The table below lists 8 crystals that contain gallium with their bulk modulus and elastic constant C33, all calculated with PET-OMat-S in UPET 0.3.1. Calculations of this kind do not show whether all of these crystals can be made, and some of them exist only on paper.

```
crystal     structure  bulk modulus (GPa)  C33 (GPa)
Ga3InN4        P4/mmm               179.7      275.7
Mn2Al2GaSi       P4mm               121.3      260.0
GaTlFe2Co4       R-3m               157.7      236.7
Al3GaB2Sb6       P31m                56.0      127.2
YTiGa          P4/nmm                69.6      109.9
GaInSbP           R3m                50.1      105.1
LaZn2GaAs      P4/nmm                67.2      105.0
Na2AlGaS4         I-4                36.0       31.9
```

The bulk modulus and the elastic constant C33 mostly move together here. A crystal with a higher bulk modulus usually also has a higher elastic constant C33. For GaTlFe2Co4 against Mn2Al2GaSi it works the other way: the higher bulk modulus belongs to GaTlFe2Co4 (157.7 GPa against 121.3 GPa), but the elastic constant C33 of GaTlFe2Co4 is lower (236.7 GPa against 260.0 GPa). The elastic constant C33 is highest for Ga3InN4 (275.7 GPa) and lowest for Na2AlGaS4 (31.9 GPa).